# Films with (001) faces that contain tin, calculated density of states near the Fermi level and work function

The following density of states near the Fermi level and work function of 13 films with (001) faces that contain tin come from calculations I ran in VASP with PBEsol.

| crystal | crystal structure | film | DOS within 0.2 eV of the Fermi level (states/eV per atom) | work function (eV) |
|---|---|---|---|---|
| Th2SnSb(001) | – | 13 Å, Sn at the surface | 0.72 | 4.0 |
| NiAuSn(001) | I4/mmm | 12.5 Å | 0.68 | 4.5 |
| Li2AgSn2(001) | I4_1/amd | 5.0 Å | 0.64 | 3.4 |
| Ta3Si2Ge2Sn2(001) | – | 13 Å, Sn at the surface | 0.63 | 4.0 |
| Mg2Sn(001) | – | 7 Å, Mg at the surface | 0.53 | 3.9 |
| In4Au3Sn8(001) | – | 10 Å, In at the surface | 0.52 | 3.9 |
| Ni3Sn2Bi2(001) | C2/m | 15.6 Å | 0.52 | 4.2 |
| MnCu2Sn(001) | Cmcm | 8.6 Å | 0.50 | 4.4 |
| PdSn4(001) | Ccce | 6.4 Å | 0.48 | 4.2 |
| CuAuSn(001) | – | 13 Å, Sn at the surface | 0.41 | 4.6 |
| Cu2Au2SnSb(001) | – | 13 Å, Sb at the surface | 0.41 | 4.7 |
| ZnSnSb2(001) | – | 14 Å, Sb at the surface | 0.37 | 4.6 |
| Cu2AgSn(001) | Cmcm | 11.0 Å | 0.35 | 4.5 |

On the whole, the work function falls as the density of states near the Fermi level rises, though not for every pair. The tendency does not hold for NiAuSn(001) and In4Au3Sn8(001). Although NiAuSn(001) has the higher density of states near the Fermi level, 0.68 states/eV per atom compared with 0.52 states/eV per atom, its work function of 4.5 eV is larger than the 3.9 eV of In4Au3Sn8(001).